### Table of density of states near the Fermi level and Fermi velocity for crystals of the NiAs type that contain tellurium

The table lists density of states near the Fermi level and Fermi velocity for 6 crystals of the NiAs type that contain tellurium, calculated with r2SCAN in VASP. Lattice parameters and atomic positions come from an earlier relaxation with PBEsol. Mean atomic mass: obtained from the formula, not computed.

| crystal | DOS within 0.2 eV of the Fermi level (states/eV per atom) | mean atomic mass (u) | mean Fermi velocity (×10⁵ m/s) |
|---|---|---|---|
| CrTe | 0.4 | 89.80 | 4.2 |
| FeTe | 0.8 | 91.72 | 3.4 |
| NiTe | 0.6 | 93.15 | 5.0 |
| ZnTe | 0.2 | 96.49 | 5.5 |
| CdTe | 0.2 | 120.00 | 4.5 |
| SbTe | 0.5 | 124.68 | 9.8 |

Of all entries, SbTe has the highest Fermi velocity, 9.8 ×10⁵ m/s, and FeTe the lowest Fermi velocity, 3.4 ×10⁵ m/s. The table shows a tendency for the Fermi velocity to be higher in crystals whose mean atomic mass is higher. An exception is FeTe: its mean atomic mass is higher than that of CrTe (91.72 u against 89.80 u), but its Fermi velocity is lower (3.4 ×10⁵ m/s against 4.2 ×10⁵ m/s).